# Table of longitudinal speed of sound and bulk modulus for crystals of space group Pmmm

Below are the longitudinal speed of sound and bulk modulus of 17 crystals of space group Pmmm. None of these numbers are measured. They come from PET-MAD-S 1.6 calculations done in UPET 0.3.1.

| crystal | longitudinal speed of sound (km/s) | bulk modulus (GPa) |
|---|---|---|
| ZrTi2VC4 | 9.07 | 237.98 |
| LiY2Zn8In | 4.28 | 69.41 |
| CdHg2SnSe4 | 3.35 | 60.72 |
| Ru3WO8 | 6.81 | 243.89 |
| Ta3Mo5 | 4.71 | 176.33 |
| CaZn2BiP | 3.95 | 53.67 |
| VMoSi2 | 6.70 | 178.70 |
| ZrAlB4 | 8.33 | 179.51 |
| W3GeO8 | 6.85 | 267.42 |
| VWSi2 | 5.90 | 197.29 |
| Zr2CN | 7.78 | 213.30 |
| ZnGaCuSb2 | 3.32 | 61.57 |
| AlCuAgPt | 4.38 | 143.97 |
| Sc3AlN4 | 10.10 | 208.87 |
| ZrTi3Si4 | 6.41 | 122.99 |
| Sc3GaN4 | 8.98 | 207.31 |
| HfTa3C4 | 5.61 | 248.96 |

Of all the entries, W3GeO8 comes out with the highest bulk modulus (267.42 GPa) and CaZn2BiP with the lowest (53.67 GPa). Crystals with a higher longitudinal speed of sound tend to have a higher bulk modulus as well, though this is a tendency rather than a strict rule. ZrAlB4 goes against this. Its longitudinal speed of sound is higher than that of HfTa3C4 (8.33 km/s against 5.61 km/s), yet its bulk modulus is lower (179.51 GPa against 248.96 GPa). The mean bulk modulus is 61.55 GPa for the 3 crystals that contain zinc and 191.95 GPa for all the others.